### Band gaps in a set of crystals of space group Cmmm that contain oxygen

I calculated the band gaps of 15 crystals of space group Cmmm that contain oxygen with r2SCAN+D3(BJ) in the unnamed plane-wave code and list the results in the table below. Unlike the other columns, the mean atomic mass requires no calculation and is derived from the formula alone.

```
crystal    mean atomic mass (u)  band gap (eV)
ZrGeO4                     38.0            2.0
SnSiO4                     35.1            3.1
GeSn3O8                    46.4            1.8
TiGeO4                     30.7            1.7
ZrSiO4                     30.6            2.0
WSiO4                      46.0            0.0
Zr3HfO8                    48.3            4.2
SiSn3O8                    42.7            2.2
SiGeO4                     27.5            4.2
BaSrO4                     48.2            3.1
IrRuO4                     59.5            0.0
TiRuO4                     35.5            0.0
HfSn3O8                    55.2            2.7
BaCaZr2O6                  45.6            3.7
Sr2Cu3O5                   44.6            0.0
```

Sorting the crystals by band gap reveals no clear pattern in the mean atomic mass.